I've put the minimum direct gap, effective electron mass and effective hole mass of 9 crystals that contain gallium into the table below. The figures come from PW91 calculations run in FLEUR MaX-R8.1. These calculations start from structures relaxed earlier with PBEsol.

```
crystal      structure  minimum direct gap (eV)  electron mass (mₑ)  hole mass (mₑ)
YGaN2             R-3m                      2.0               0.418             0.7
GaP        zinc blende                      1.8               0.321             0.2
GaInAg2O4         P2/m                      0.5               0.310             0.7
GaAlN2           P-4m2                      2.9               0.254             0.5
YGaN2            P-3m1                      0.7               0.245             0.4
GaInN2            P3m1                      0.4               0.058             0.2
AlGa2As3         I-4m2                      0.8               0.055             0.1
AlGa2Sb3         I-4m2                      0.3               0.027             0.1
GaAs       zinc blende                      0.4               0.026             0.1
```

There is a general tendency for the effective electron mass to be larger where the minimum direct gap is larger. GaAlN2 has a larger minimum direct gap than GaP (2.9 eV against 1.8 eV), but its effective electron mass, 0.254 mₑ, is smaller than that of GaP, 0.321 mₑ. GaAlN2 has the largest minimum direct gap in the table, at 2.9 eV, and AlGa2Sb3 the smallest, at 0.3 eV.